### Calculated band gap, electron affinity and ionisation energy for single layers

The table lists band gap, electron affinity and ionisation energy for 16 single layers, all calculated with LDA in GPAW 26.7.0 with local orbitals. The structures used here came from an earlier relaxation with r2SCAN+D3(BJ).

| crystal | band gap (eV) | electron affinity (eV) | ionisation energy (eV) |
|---|---|---|---|
| PbF4 | 2.636 | 7.75 | 10.387 |
| ZrSn3S8 | 0.551 | 6.14 | 6.690 |
| Hf2SnS6 | 0.892 | 5.83 | 6.718 |
| ZrHfSe3S | 0.363 | 5.48 | 5.846 |
| Bi2S3 | 1.011 | 5.40 | 6.408 |
| Hf2Se3S | 0.482 | 5.35 | 5.832 |
| TiS3 | 0.202 | 5.32 | 5.525 |
| SnPbI6 | 0.772 | 5.29 | 6.058 |
| WS3 | 1.257 | 4.64 | 5.901 |
| GaIn3Se3S | 1.379 | 4.62 | 6.003 |
| SiS | 0.181 | 4.58 | 4.765 |
| MoS2 | 1.600 | 4.56 | 6.162 |
| MoSeS | 1.569 | 4.31 | 5.875 |
| WMoTe2S2 | 1.276 | 4.03 | 5.308 |
| WMoSe4 | 1.478 | 4.00 | 5.482 |
| AuBr | 2.106 | 3.16 | 5.264 |

Where the electron affinity was larger, the ionisation energy was mostly higher too. The comparison of Hf2Se3S with MoS2 ran the other way. With 5.35 eV against 4.56 eV, Hf2Se3S had the larger electron affinity, yet its ionisation energy of 5.832 eV was lower than the 6.162 eV of MoS2. Of the crystals listed, 4 contain molybdenum. Their mean electron affinity was 4.22 eV, that of the others 5.30 eV.